We calculated the distance to the site's neighbours and change in volume per atom of 9 phosphorus-doped crystals that contain selenium with PBEsol, running the unnamed code, and the values are set out in the table below.

```json
[
  {"crystal": "MgSe", "crystal structure": "wurtzite", "defect": "P-doped, cell of 48 atoms", "mean distance to neighbours (Å)": 2.54, "change in volume (%)": -0.2},
  {"crystal": "Cd6SeS5", "crystal structure": "P3m1", "defect": "P-doped, cell of 48 atoms", "mean distance to neighbours (Å)": 2.49, "change in volume (%)": -0.6},
  {"crystal": "Ir3Te4Se4", "crystal structure": "P-1", "defect": "P-doped, cell of 33 atoms", "mean distance to neighbours (Å)": 2.41, "change in volume (%)": -0.8},
  {"crystal": "HgSe", "crystal structure": "R3m", "defect": "P-doped, −1.2% biaxial strain in the (111) plane, cell of 32 atoms", "mean distance to neighbours (Å)": 2.44, "change in volume (%)": -0.8},
  {"crystal": "Mn2SeS", "crystal structure": "C2/m", "defect": "P-doped, +3.6% biaxial strain in the (11-20) plane, cell of 36 atoms", "mean distance to neighbours (Å)": 2.46, "change in volume (%)": -0.8},
  {"crystal": "InAgSe2", "crystal structure": "I-42d", "defect": "P-doped, cell of 40 atoms", "mean distance to neighbours (Å)": 2.44, "change in volume (%)": -0.9},
  {"crystal": "Mg2Zn2SeS3", "crystal structure": "P3m1", "defect": "P-doped, cell of 32 atoms", "mean distance to neighbours (Å)": 2.32, "change in volume (%)": -0.9},
  {"crystal": "Na3SbSe4", "crystal structure": "I-43m", "defect": "P-doped, cell of 32 atoms", "mean distance to neighbours (Å)": 2.43, "change in volume (%)": -1.0},
  {"crystal": "Zn2TeSe", "crystal structure": "P3m1", "defect": "P-doped, cell of 36 atoms", "mean distance to neighbours (Å)": 2.30, "change in volume (%)": -2.3}
]
```

Where the change in volume per atom was larger, the distance to the site's neighbours was mostly larger too. One exception was P-doped Ir3Te4Se4: its change in volume per atom was larger than that of P-doped InAgSe2 (-0.8 % against -0.9 %), yet its distance to the site's neighbours, 2.41 Å, was smaller than the 2.44 Å of P-doped InAgSe2. Among the crystals of the table, P-doped MgSe had the largest change in volume per atom, at -0.2 %, and P-doped Zn2TeSe the smallest, at -2.3 %.